# Crystals that contain thorium: maximum zone-centre phonon frequency without LO shift and density

Here are 16 crystals that contain thorium with their maximum zone-centre phonon frequency without LO shift and density. The values come from PBEsol calculations run in the unnamed plane-wave code.

| crystal | structure | max. phonon at Γ, no LO shift (cm⁻¹) | density (g/cm³) |
|---|---|---|---|
| Th3Ge2 | P4/mbm | 192.4 | 10.9 |
| ThP2C | R-3m | 1133.5 | 7.8 |
| ThNi2Ge2 | I4/mmm | 258.4 | 10.0 |
| ThSi | P6_3/mmc | 257.9 | 6.6 |
| ThIr2Si2 | P4/nmm | 440.1 | 13.1 |
| ThOs2Si2 | I4/mmm | 398.3 | 13.0 |
| ThPt2Ge2 | I4/mmm | 264.7 | 13.6 |
| ThIr5 | P6/mmm | 217.6 | 19.1 |
| ThTe2 | Pnma | 157.8 | 8.9 |
| Th3Si2 | P4/mbm | 345.4 | 10.1 |
| ThLa | CsCl type | 82.1 | 9.7 |
| ThGa2 | P6/mmm | 266.4 | 9.5 |
| ThNiSn | half-Heusler | 155.0 | 9.9 |
| ThFe2SiC | Cmcm | 838.8 | 9.3 |
| ThTc2Si2 | I4/mmm | 383.6 | 9.3 |
| ThY | CsCl type | 131.3 | 8.6 |

In this set, knowing the maximum zone-centre phonon frequency without LO shift doesn't tell you much about the density. At the top end for density is ThIr5 with 19.1 g/cm³. At the bottom is ThSi with 6.6 g/cm³.